Table of maximum gap near the Fermi level and maximum atomic spin moment for antimony-doped crystals

For 14 antimony-doped crystals, the table gives the maximum gap near the Fermi level and maximum atomic spin moment as calculated with HSE06@PBE in GPAW 26.7.0. The crystal structures had been relaxed beforehand with PBEsol.

```
crystal    crystal structure                                                               defect  max. gap near the Fermi level (eV)  max. spin moment of an atom (μB)
GeSe2                   Fdd2                                           Sb-doped, cell of 36 atoms                                0.68                              0.13
Zn4CdSe4S                R3m                                           Sb-doped, cell of 30 atoms                                0.97                              0.23
Zn3CdSeS3                R3m                                           Sb-doped, cell of 32 atoms                                1.19                              0.23
Al2TeSe                    –                                    Sb-doped, sheet, cell of 36 atoms                                1.38                              0.20
HfSi2SnO8              I-4m2                                           Sb-doped, cell of 36 atoms                                1.83                              0.19
Si3N4                   P31c                                           Sb-doped, cell of 28 atoms                                2.02                              0.20
Si2SnO6                   C2                                           Sb-doped, cell of 36 atoms                                2.32                              0.20
SiGe2SnO8                 C2                                           Sb-doped, cell of 24 atoms                                2.34                              0.18
Si7Ge5N16                 P1                                           Sb-doped, cell of 28 atoms                                2.37                              0.19
Na2GeO3               Cmc2_1                                           Sb-doped, cell of 36 atoms                                2.58                              0.15
MgSiN2                Pna2_1                                           Sb-doped, cell of 32 atoms                                2.62                              0.14
Si3GeO8                   C2                                           Sb-doped, cell of 24 atoms                                2.78                              0.19
MgF2                P4_2/mnm  Sb-doped, −2.4% biaxial strain in the (001) plane, cell of 24 atoms                                3.28                              0.33
SiO2                    C2/c                                           Sb-doped, cell of 24 atoms                                3.64                              0.22
```

Knowing the maximum gap near the Fermi level of a crystal here says little about its maximum atomic spin moment. Of the crystals in the table, Sb-doped SiO2 has the largest maximum gap near the Fermi level, 3.64 eV, and Sb-doped GeSe2 the smallest maximum gap near the Fermi level, 0.68 eV.